Screening of crystals that contain indium: densities of states near the Fermi level

The table below lists the densities of states near the Fermi level of 9 crystals that contain indium, calculated with SCAN in VASP. The geometries were taken from an earlier relaxation with rev-vdW-DF2. The mean atomic mass given in the table is not a calculated quantity. It follows directly from the chemical formula.

```
crystal	structure	DOS within 0.2 eV of the Fermi level (states/eV per atom)	mean atomic mass (u)
GaInTe2	I4cm	0.06	109.94
In4Se3	R-3m	0.41	99.46
In4Se2SI	Cm	0.48	97.02
GaInPI	P4mm	0.42	85.60
InFePI	P4mm	0.63	82.13
In4GeC2	R3m	0.27	79.42
AlInPI	P4mm	0.34	74.92
Ga3InSbN3	P3m1	0.14	60.97
InBN2	P-6m2	0.10	38.41
```

No clear relation between density of states near the Fermi level and mean atomic mass is apparent in this table. Crystals that contain iodine, 4 in number, show a mean density of states near the Fermi level of 0.47 states/eV per atom, while the others show 0.20 states/eV per atom.